We report here the minimum direct gaps of 11 crystals of three elements, as calculated at the r2SCANh level in VASP 6.6.1. The geometries were taken from earlier relaxations performed with PBEsol. Unlike the other columns, the mean atomic mass is obtained from the formula rather than from the calculations.

| crystal | mean atomic mass (u) | minimum direct gap (eV) |
|---|---|---|
| HfSi2O6 (C2) | 37 | 6.83 |
| ZrCoBi (half-Heusler) | 120 | 2.51 |
| AlPO4 (P3_121) | 20 | 7.35 |
| Cu2AuI3 (P3m1) | 117 | 1.64 |
| BaCd2P2 (P-3m1) | 85 | 1.85 |
| SrTiO3 (P4mm) | 37 | 3.50 |
| MgGeN2 (I-42d) | 31 | 3.85 |
| WMoO6 (P4mm) | 47 | 1.07 |
| Si2GeO6 (C222) | 25 | 6.29 |
| K2WO4 (C2/m) | 47 | 6.22 |
| LaInO3 (R-3c) | 60 | 4.50 |

At 7.35 eV, the minimum direct gap of AlPO4 is the largest in the set. The smallest value, 1.07 eV, belongs to WMoO6. In general, the minimum direct gap tends to be smaller where the mean atomic mass is higher. This tendency is not without exceptions. ZrCoBi has a higher mean atomic mass than WMoO6 (120 u against 47 u), yet its minimum direct gap is larger (2.51 eV against 1.07 eV). Another departure from the tendency concerns K2WO4 and SrTiO3, with mean atomic mass values of 47 u and 37 u and minimum direct gap values of 6.22 eV and 3.50 eV, respectively, so that the higher mean atomic mass is here accompanied by the larger minimum direct gap. The mean minimum direct gap is 5.11 eV for the 7 crystals that contain oxygen and 2.46 eV for those that do not.